We calculated the densities of states near the Fermi level for 16 crystals that contain scandium, using HSE06 in the unnamed code, and collected the results in the table that follows. The geometries used here come from an earlier relaxation with r2SCAN. The mean atomic mass column is different from the others, since it comes straight from the formula rather than from any calculation.

| crystal | structure | DOS within 0.2 eV of the Fermi level (states/eV per atom) | mean atomic mass (u) |
|---|---|---|---|
| Sc5NiAg4 | P4/mmm | 0.586 | 71.5 |
| ScInCu | P6_3/mmc | 0.511 | 74.4 |
| Sc2O | I4_1/amd | 0.297 | 35.3 |
| Sc6In2O | Fm-3m | 0.866 | 57.3 |
| ScTi5 | P-62m | 0.565 | 47.4 |
| Sc2SeS | R-3m | 0.376 | 50.2 |
| ScTiSi | P4/nmm | 0.542 | 40.3 |
| Sc2Sb | P4/nmm | 0.694 | 70.6 |
| Sc2TeSe | R-3m | 0.427 | 74.1 |
| Sc2GeSe | R-3m | 0.125 | 60.4 |
| Sc6Ga2O | Fm-3m | 0.817 | 47.2 |
| ScNbC2 | R-3m | 0.106 | 40.5 |
| Sc2GeTe | R-3m | 0.105 | 72.5 |
| ScNiGe | P-62m | 0.441 | 58.8 |
| ScPS2 | C2/c | 0.336 | 35.0 |
| Sc3Al3Ga2Pt | P-62m | 0.185 | 61.1 |

If you try to line up the densities of states near the Fermi level against the mean atomic masses, no clear pattern comes out for these crystals.